### Calculated volume per atom, formation energy and density of crystals of space group Pnma

The table below lists the volume per atom, formation energy and density of 11 crystals of space group Pnma, as calculated with PBEsol in GPAW 26.7.0. The mean atomic mass is given for reference. It is determined by the formula rather than by the calculations.

```
crystal  volume per atom (Å³)  formation energy (eV/atom)  density (g/cm³)  mean atomic mass (u)
CrP                    11.789                     −0.6517             5.84                 41.48
MoP                    14.177                     −0.6810             7.43                 63.46
HfFeSi                 14.240                     −0.8403            10.20                 87.47
WP                     14.310                     −0.4726            12.46                107.41
ZrPtSi                 16.083                     −1.2281            10.82                104.80
Pt2Ge3                 17.322                     −0.4508            11.66                121.61
ZrTe                   23.601                     −0.9633             7.70                109.41
K2S3                   26.065                     −0.8266             2.22                 34.88
Sr2Si                  32.183                     −0.3906             3.50                 67.78
CsPbCl3                32.323                     −1.5651             4.59                 89.29
BaBr2                  33.103                     −2.3962             4.97                 99.05
```

Among these crystals, WP has the highest density and K2S3 the lowest. On the whole, crystals with a higher density also have a higher mean atomic mass. Consider, as a counterexample, MoP and CsPbCl3. The density is 7.43 g/cm³ for MoP and 4.59 g/cm³ for CsPbCl3, whereas the mean atomic mass is 63.46 u and 89.29 u, so the mean atomic mass of MoP is lower despite its higher density. Density is the mean atomic mass divided by the volume per atom. For CsPbCl3 the mean atomic mass is larger than for MoP, but the volume per atom is also larger, 32.323 Å³ against 14.177 Å³, and by enough to make CsPbCl3 the less dense crystal. The tendency also fails for CrP compared with Sr2Si. The density of CrP is higher, 5.84 g/cm³ as opposed to 3.50 g/cm³, yet CrP has the lower mean atomic mass, 41.48 u as against 67.78 u. One might expect Sr2Si, with its heavier atoms, to be the denser of the two. It is not, because each atom takes up more room: 32.183 Å³ as against 11.789 Å³ for CrP. As density equals mean atomic mass divided by volume per atom, this is the whole explanation. The series CrP 5.84 g/cm³, MoP 7.43 g/cm³, WP 12.46 g/cm³ differs only in one element, taken from successive rows of the same group. Along it, the density increases throughout.